## Calculated elastic constant C11 and formation energy for crystals that contain titanium

All 9 crystals that contain titanium in the table were calculated in UPET 0.3.1 with PET-OMat-S, and the elastic constant C11 and formation energy given are the resulting values.

| crystal | structure | C11 (GPa) | formation energy (eV/atom) |
|---|---|---|---|
| ZrTi4N5 | I4/m | 474.9 | -1.752 |
| TiNb6N7 | R-3m | 381.9 | -1.028 |
| TiTa2Si2 | P4/mbm | 329.1 | -0.668 |
| Ti4V2CN | P-3m1 | 254.8 | -0.593 |
| TiNbAl6 | P4/mmm | 198.8 | -0.405 |
| TiNbC2 | P6_3mc | 225.8 | -0.245 |
| TiAgGe | P-62m | 158.5 | -0.206 |
| ZrHfTi2Mo8 | P3m1 | 274.6 | -0.051 |
| TiGeSnC | P3m1 | 101.2 | 0.440 |

Crystals with a higher elastic constant C11 mostly show a lower formation energy, with some exceptions. This does not hold for ZrHfTi2Mo8 and TiNbAl6. The elastic constant C11 of ZrHfTi2Mo8 is higher (274.6 GPa against 198.8 GPa), but its formation energy of -0.051 eV/atom is higher than the -0.405 eV/atom of TiNbAl6.